Calculated defect formation energy, maximum shift of a host atom and outward shift of the neighbours for point defects in crystals that contain germanium

The table lists the defect formation energy, maximum shift of a host atom and outward shift of the neighbours of 9 point defects in crystals that contain germanium, all calculated with PET-OMat-S in UPET.

| crystal | crystal structure | defect | defect formation energy (eV) | max. shift of a host atom (Å) | mean outward shift of neighbours (Å) |
|---|---|---|---|---|---|
| GeSiC2 | R3m | C-on-Si antisite, cell of 28 atoms | 3.73 | 0.2 | −0.22 |
| Si7Ge5 | R3 | Si vacancy (next to 1 Ge and 3 Si), cell of 23 atoms | 3.32 | 0.2 | −0.21 |
| SiGe4 | C2/m | Si vacancy, cell of 29 atoms | 2.65 | 0.5 | −0.30 |
| Si5Ge6Sn | P3m1 | Ge vacancy (site 5 of 6), cell of 47 atoms | 0.77 | 0.5 | −0.41 |
| GeC7 | P-43m | C vacancy (next to 3 C and 1 Ge), cell of 63 atoms | 0.33 | 0.7 | −0.04 |
| ZrSi2Ge2SnN8 | Pm | Zr-on-Si antisite (site 2 of 2), cell of 28 atoms | 0.13 | 0.4 | 0.23 |
| SiGe | wurtzite | Si-on-Ge antisite, cell of 48 atoms | −0.10 | 0.0 | −0.04 |
| Si3Ge5C4 | Pm | C vacancy (site 4 of 4), cell of 23 atoms | −0.53 | 1.0 | −0.20 |
| Si3Ge4C | R3m | Si-on-C antisite, cell of 32 atoms | −2.71 | 0.3 | 0.27 |

In most pairs of crystals, the one with the higher defect formation energy has the smaller outward shift of the neighbours. The C-on-Si antisite in GeSiC2 and the Ge vacancy in Si5Ge6Sn go against this tendency. The C-on-Si antisite in GeSiC2 has the higher defect formation energy (3.73 eV against 0.77 eV), yet its outward shift of the neighbours, −0.22 Å, is larger than that of the Ge vacancy in Si5Ge6Sn, −0.41 Å. The outward shift of the neighbours spans from −0.41 Å for the Ge vacancy in Si5Ge6Sn to 0.27 Å for the Si-on-C antisite in Si3Ge4C.

Each defect is neutral, and its energy assumes atoms are exchanged with the pure elements.